Maximum atomic spin moment and density of states near the Fermi level of point defects in crystals that contain copper

Table lists 9 point defects in crystals that contain copper with maximum atomic spin moment and density of states near the Fermi level, calculated with r2SCAN in the unnamed code. Crystal structures were relaxed with PBEsol before these calculations.

```
crystal	crystal structure	defect	max. spin moment of an atom (μB)	DOS within 0.4 eV of the Fermi level (states/eV per atom)
Al2CoCu	P4/mmm	Al-on-Cu antisite, cell of 32 atoms	0.8	0.2
MnCuSb	I-4m2	Sb vacancy, cell of 23 atoms	4.2	0.2
AlCoCu2	R-3m	Cu vacancy, cell of 35 atoms	2.0	0.5
NiCu3Pt	R3m	8.33% Mn	3.9	0.6
Co4Cu3	P3m1	4.17% Ni	1.9	0.6
Fe2Co3Cu3	P4mm	16.7% Zn	2.9	0.7
Co3Ni4Cu3	P3m1	16.7% Fe	2.8	0.7
CoNiCu	P3m1	Co-on-Ni antisite, cell of 27 atoms	2.0	0.8
NbCoCu	Imma	25% Mn	3.6	0.9
```

The table gives no clear link between maximum atomic spin moment and density of states near the Fermi level.